**Ionisation energy, electron affinity and band gap calculated for films that contain oxygen**

Quantum ESPRESSO calculations at the PBEsol level were carried out for 8 films that contain oxygen, and the resulting ionisation energy, electron affinity and band gap are tabulated below. Prior to these calculations, all structures were relaxed using PBE.

```
crystal         crystal structure                     film  ionisation energy (eV)  electron affinity (eV)  band gap (eV)
In2O3(0001)                  R-3c                    4.9 Å                     5.7                   4.566            1.1
PbSb2O6(11-20)              P-31m                   10.8 Å                     7.3                   4.949            2.3
Y2Si2O7(110)                 C2/m                   16.3 Å                     6.4                   2.144            4.2
MgSiO3(0001)                  R-3                    9.1 Å                     5.2                   1.123            4.1
Al2O3(100)                      –  12 Å, Al at the surface                     7.0                   2.752            4.2
ZnSnO3(10-11)                 R-3                    8.8 Å                     6.9                   5.702            1.2
NaNbO3(10-11)                   –    9 Å, O at the surface                     6.4                   2.655            3.8
SiGeN2O(010)                   Cm                    9.0 Å                     6.6                   4.883            1.7
```

Where the ionisation energy is higher, the electron affinity is, as a rule, larger too. An exception is formed by Al2O3(100) and SiGeN2O(010): the ionisation energy of Al2O3(100) (7.0 eV) is higher than that of SiGeN2O(010) (6.6 eV), yet its electron affinity (2.752 eV) is smaller than that of SiGeN2O(010) (4.883 eV). The mean ionisation energy amounts to 6.1 eV among the 3 crystals that contain silicon and to 6.7 eV among the rest.